## Computed band gaps for crystals that contain gallium

Calculated with PBEsol in CP2K 2026.2, the band gaps of 21 crystals that contain gallium are summarized in the following table. For the geometries, we relied on an earlier relaxation with LDA. Unlike the other columns, the mean atomic mass is obtained from the formula rather than from the calculations. Calculations of this kind do not show whether all of these crystals can be made, and some of them exist only on paper.

| crystal | structure | band gap (eV) | mean atomic mass (u) |
|---|---|---|---|
| AlGa4As3P2 | R3m | 0.918 | 59 |
| AlGaInAs3 | Cm | 0.626 | 73 |
| AlGaO3 | C2/m | 3.252 | 29 |
| Al4GaInN6 | P3m1 | 1.595 | 31 |
| AlGa4P5 | R3m | 1.402 | 46 |
| Al2Ga2As3P | R3m | 1.170 | 56 |
| AlGaInAs3 | Pmn2_1 | 0.594 | 73 |
| Al2Ga3P5 | Cm | 1.470 | 42 |
| Y6ScGaN8 | C2/m | 0.178 | 48 |
| Ga2Cu2Se3S | C2 | 0.305 | 67 |
| GaAgTeO | R3m | 0.000 | 80 |
| InGaZnO4 | R3m | 1.179 | 45 |
| YMgGa | P-62m | 0.000 | 61 |
| Mg2Sc2AlGaO8 | Pm | 3.752 | 26 |
| MnGaSn | P4/nmm | 0.000 | 81 |
| MgScGaO4 | R3m | 3.320 | 29 |
| Sc2AlGaO6 | P-6m2 | 3.298 | 28 |
| Ba2GaSbS6 | Fm-3m | 0.000 | 66 |
| Ga2AsP | P3m1 | 0.643 | 61 |
| AlGaInAs3 | Pmm2 | 0.560 | 73 |
| GaP | wurtzite | 1.316 | 50 |

Averaged over the 4 crystals that contain scandium, the band gap is 2.637 eV. The remaining ones average 0.884 eV. Crystals with a larger band gap tend to have a lower mean atomic mass. One departure from this trend involves AlGaInAs3 (Cm) and YMgGa: although the band gap of AlGaInAs3 (Cm) is larger (0.626 eV versus 0.000 eV), its mean atomic mass, 73 u, is higher than that of YMgGa, 61 u.